Here we compare 9 crystals of the CsCl type by their minimum direct gap, lattice parameter a and density. Every value comes from a PBE calculation in GPAW 26.7.0.

```
crystal  minimum direct gap (eV)  a (Å)  density (g/cm³)
TlI                        2.050   4.28            7.025
CsAu                       1.743   4.38            6.513
BaS                        1.605   3.86            4.905
CsI                        3.782   4.67            4.238
CsH                        2.739   3.85            3.902
RbBr                       4.069   4.20            3.712
NaI                        2.834   4.07            3.705
KBr                        4.152   4.04            3.007
NaF                        5.992   2.86            2.980
```

Where the minimum direct gap is larger, the density tends to be lower. Compare TlI with BaS. The minimum direct gap is larger for TlI, 2.050 eV against 1.605 eV, and still the density of TlI is higher: 7.025 g/cm³ against 4.905 g/cm³. No crystal here has a density above that of TlI, 7.025 g/cm³, and none falls below that of NaF, 2.980 g/cm³.